Films that contain nitrogen compared by mean nearest-neighbour distance, minimum direct gap and surface energy

The table lists 10 films that contain nitrogen with their mean nearest-neighbour distance, minimum direct gap and surface energy. We calculate all values with PBEsol in VASP.

```
crystal        crystal structure    film  mean nearest-neighbour distance (Å)  minimum direct gap (eV)  surface energy (J/m²)
NbNO(010)                 P2_1/c   7.5 Å                                 1.95                    0.869                  2.928
Y2ScAlN4(010)               C2/m   8.1 Å                                 2.09                    0.616                  2.290
Ta3N5(001)                  Cmcm  10.2 Å                                 1.95                    1.330                  1.885
MgSiN2(100)               Pna2_1   5.3 Å                                 1.74                    2.409                  1.873
ZnSiN2(11-20)               P3m1   6.1 Å                                 1.75                    1.319                  1.219
ScAlGaN3(010)               Imm2   4.3 Å                                 2.07                    2.003                  1.057
Al2GaP2N(100)               Imm2   9.0 Å                                 2.12                    0.818                  0.939
AlBAsN(010)                   Cm   5.3 Å                                 1.64                    1.346                  0.626
AlB3N4(11-20)               P3m1   5.4 Å                                 1.47                    2.578                  0.576
Ga2PN(100)                Pmn2_1   3.5 Å                                 1.95                    2.735                  0.505
```

Ga2PN(100) shows the lowest surface energy, 0.505 J/m². NbNO(010) shows the highest, 2.928 J/m². Crystals with a larger minimum direct gap mostly have a lower surface energy. An exception is Ta3N5(001) against Al2GaP2N(100). Its minimum direct gap is larger (1.330 eV against 0.818 eV), yet its surface energy is higher (1.885 J/m² against 0.939 J/m²). The minimum direct gap of Ta3N5(001) is 1.330 eV. The minimum direct gap of AlBAsN(010) is 1.346 eV, nearly the same. Yet the surface energy is 1.885 J/m² for Ta3N5(001) and 0.626 J/m² for AlBAsN(010). Group the crystals. Those that contain gallium (3 of them) average 0.834 J/m² in surface energy. The remaining ones average 1.628 J/m².